Band gap and volume per atom for crystals of space group I-4m2 that contain phosphorus

For 16 crystals of space group I-4m2 that contain phosphorus, the table gives the band gap and volume per atom, as calculated with PBE in VASP 6.6.1. Mean atomic mass: taken from the formula, not from the calculations.

```
crystal     mean atomic mass (u)  band gap (eV)  volume per atom (Å³)
B5SbAs2P2                  38.76          0.362                 13.87
ScGaPN                     39.91          0.000                 14.90
BaNiCuP2                   64.30          0.000                 19.14
CdNiPCl                    59.38          0.000                 19.89
Al2Ga3P5                   41.80          1.569                 20.85
Ga5AsP4                    54.74          1.237                 21.39
Al3AsP2                    36.30          1.521                 21.71
AlGa2As2P                  57.87          1.073                 22.70
Ga3As2P                    65.00          0.582                 22.73
In2BAs2P                   70.21          0.000                 22.76
Al5SbAs2P2                 46.85          0.974                 23.62
Ga5SbAs2P2                 68.22          0.238                 23.71
Ga3BiP2                    80.02          0.000                 24.56
Ga3Sb2P                    80.61          0.000                 26.74
In5As4P                    90.48          0.000                 28.98
In5SbAs2P2                 90.77          0.000                 29.59
```

The largest volume per atom belongs to In5SbAs2P2, at 29.59 Å³. The smallest belongs to B5SbAs2P2, at 13.87 Å³. Volume per atom and mean atomic mass mostly rise together: a larger volume per atom usually means a higher mean atomic mass.

This does not hold for Al3AsP2 and BaNiCuP2. The volume per atom of Al3AsP2, 21.71 Å³, exceeds the 19.14 Å³ of BaNiCuP2, but the mean atomic mass of Al3AsP2 is lower: 36.30 u against 64.30 u. Of the crystals, 3 contain indium. Their mean volume per atom is 27.11 Å³, against 21.22 Å³ for the others.